For 9 oxygen vacancies in crystals that contain oxygen, outward shift of the neighbours and gap between filled and empty levels were calculated with PBE using VASP 6.6.1. The results are given below.

| crystal | crystal structure | defect | mean outward shift of neighbours (Å) | gap between filled and empty levels (eV) |
|---|---|---|---|---|
| Si2GeO6 | C2 | O vacancy (site 3 of 3), cell of 35 atoms | -0.28 | 4.12 |
| Bi2Se3O10 | C2/c | O vacancy (site 2 of 5), cell of 29 atoms | -0.26 | 3.19 |
| MgZn4O5 | R3m | O vacancy (site 3 of 5), cell of 29 atoms | -0.18 | 1.20 |
| HfZn2O4 | spinel | O vacancy, cell of 27 atoms | -0.18 | 1.95 |
| MgZn2O3 | P6_3mc | O vacancy (next to 1 Mg and 3 Zn), cell of 35 atoms | -0.12 | 0.97 |
| HfTiO4 | Pmc2_1 | O vacancy (next to 2 Ti), cell of 23 atoms | -0.01 | 0.33 |
| MgZnO2 | P3m1 | O vacancy (next to 4 Mg), cell of 31 atoms | 0.01 | 0.38 |
| NaLiTaNbO6 | C2 | O vacancy (site 3 of 3), cell of 29 atoms | 0.09 | 1.08 |
| Ti3VO8 | Pm | O vacancy (site 6 of 8), cell of 23 atoms | 0.20 | 0.00 |

A larger gap between filled and empty levels is mostly accompanied by a smaller outward shift of the neighbours. Compare the O vacancy in NaLiTaNbO6 (gap between filled and empty levels 1.08 eV, outward shift of the neighbours 0.09 Å) with the O vacancy in HfTiO4 (gap between filled and empty levels 0.33 eV, outward shift of the neighbours -0.01 Å). Here the crystal with the larger gap between filled and empty levels has the larger outward shift of the neighbours. The largest outward shift of the neighbours in the table belongs to the O vacancy in Ti3VO8 (0.20 Å), the smallest to the O vacancy in Si2GeO6 (-0.28 Å).